## Crystals that contain gallium: band gap, mean nearest-neighbour distance and density

The table lists the band gap, mean nearest-neighbour distance and density of 7 crystals that contain gallium, calculated with PBE0 in the unnamed plane-wave code. The column for mean atomic mass follows from the formula of each crystal and does not depend on the calculations.

```json
[
  {"crystal": "AlGaCuAgTe4 (I-4)", "band gap (eV)": 1.60, "mean nearest-neighbour distance (Å)": 2.63, "mean atomic mass (u)": 97.3, "density (g/cm³)": 5.55},
  {"crystal": "Ga2In5As7 (R3m)", "band gap (eV)": 0.95, "mean nearest-neighbour distance (Å)": 2.56, "mean atomic mass (u)": 88.4, "density (g/cm³)": 5.48},
  {"crystal": "GaCuSe2 (I-42d)", "band gap (eV)": 2.02, "mean nearest-neighbour distance (Å)": 2.43, "mean atomic mass (u)": 72.8, "density (g/cm³)": 5.47},
  {"crystal": "Ga3AlN4 (R3m)", "band gap (eV)": 4.16, "mean nearest-neighbour distance (Å)": 1.92, "mean atomic mass (u)": 36.5, "density (g/cm³)": 5.45},
  {"crystal": "Ga3AlAs4 (R3m)", "band gap (eV)": 2.12, "mean nearest-neighbour distance (Å)": 2.46, "mean atomic mass (u)": 67.0, "density (g/cm³)": 4.86},
  {"crystal": "Ga2In5P7 (R3m)", "band gap (eV)": 2.08, "mean nearest-neighbour distance (Å)": 2.47, "mean atomic mass (u)": 66.5, "density (g/cm³)": 4.58},
  {"crystal": "AlGa3P4 (R3m)", "band gap (eV)": 2.90, "mean nearest-neighbour distance (Å)": 2.36, "mean atomic mass (u)": 45.0, "density (g/cm³)": 3.67}
]
```

Among these crystals, the band gap is largest for Ga3AlN4 (4.16 eV) and smallest for Ga2In5As7 (0.95 eV). Crystals with a larger band gap mostly have a lower mean atomic mass. Compared with Ga2In5As7, AlGaCuAgTe4 has a larger band gap (1.60 eV against 0.95 eV) but a higher mean atomic mass (97.3 u against 88.4 u), which runs against the trend.